**Calculated minimum optical phonon frequency, formation energy and density for crystals of space group Fm-3m**

We calculated the minimum optical phonon frequency, formation energy and density of 9 crystals of space group Fm-3m with PBE, using the unnamed code. The results are shown in the table below.

| crystal | min. optical phonon at Γ (cm⁻¹) | formation energy (eV/atom) | density (g/cm³) |
|---|---|---|---|
| Au7Pd | 55 | −0.0418 | 17.529 |
| ZrHfPb2O6 | −167 | −2.4474 | 8.893 |
| Fe3Sn | 169 | 0.0921 | 8.718 |
| ZrHfCd2O6 | −298 | −2.1511 | 7.001 |
| KHf2AlO6 | −313 | −2.2700 | 6.135 |
| MnNi6O8 | 111 | −0.7562 | 6.004 |
| Sr2MgBiO6 | −134 | −1.9229 | 5.946 |
| CaLaTi2O6 | −187 | −3.1545 | 5.110 |
| CaLaAl2O6 | −33 | −2.9361 | 5.037 |

- There is a tendency in the table: where the formation energy is higher, the minimum optical phonon frequency is usually higher as well. It is a tendency, not a strict law, so some crystals may not follow it.
- ZrHfCd2O6 does not follow this pattern. Its formation energy of −2.1511 eV/atom is higher than the −2.9361 eV/atom of CaLaAl2O6, yet its minimum optical phonon frequency, −298 cm⁻¹, is lower than that of CaLaAl2O6 (−33 cm⁻¹).
- On average, the minimum optical phonon frequency is −259 cm⁻¹ for the 3 crystals that contain hafnium and −3 cm⁻¹ for all the others.

It is good to know that volumes from PBE tend to be slightly larger than measured values. As a result, the densities come out slightly too low. When you read the table, look out for negative numbers. They stand for imaginary frequencies, and an imaginary frequency means the structure is not stable as it is. We should add that whether every one of these crystals can be made is not something these calculations reveal. Some of them are only on paper.